For 8 crystals of space group I4/mmm, the maximum zone-centre phonon frequency without LO shift, Debye temperature and Young's modulus were calculated with PBEsol in Quantum ESPRESSO, and the results are collected below.

| crystal | max. phonon at Γ, no LO shift (cm⁻¹) | elastic Debye temperature (K) | Young's modulus (GPa) |
|---|---|---|---|
| TlCu2S2 | 298.02 | 218.7 | 56.61 |
| Sr2Hg | 118.28 | 157.8 | 35.27 |
| Sr4Sb2O | 297.87 | 264.7 | 73.98 |
| K2MgF4 | 485.04 | 418.1 | 69.92 |
| Sc2InN3 | 569.90 | 691.0 | 325.59 |
| K2MgH4 | 1206.59 | 447.4 | 45.41 |
| Ti2VC3 | 703.59 | 962.6 | 495.52 |
| Ti2MoCN2 | 637.47 | 824.4 | 469.76 |

The highest maximum zone-centre phonon frequency without LO shift belongs to K2MgH4 (1206.59 cm⁻¹) and the lowest to Sr2Hg (118.28 cm⁻¹). Crystals with a higher maximum zone-centre phonon frequency without LO shift tend to have a higher Debye temperature as well. K2MgH4 and Ti2MoCN2 provide a counterexample. The maximum zone-centre phonon frequency without LO shift of K2MgH4 is higher (1206.59 cm⁻¹ against 637.47 cm⁻¹), but the Debye temperature of K2MgH4 is lower (447.4 K against 824.4 K).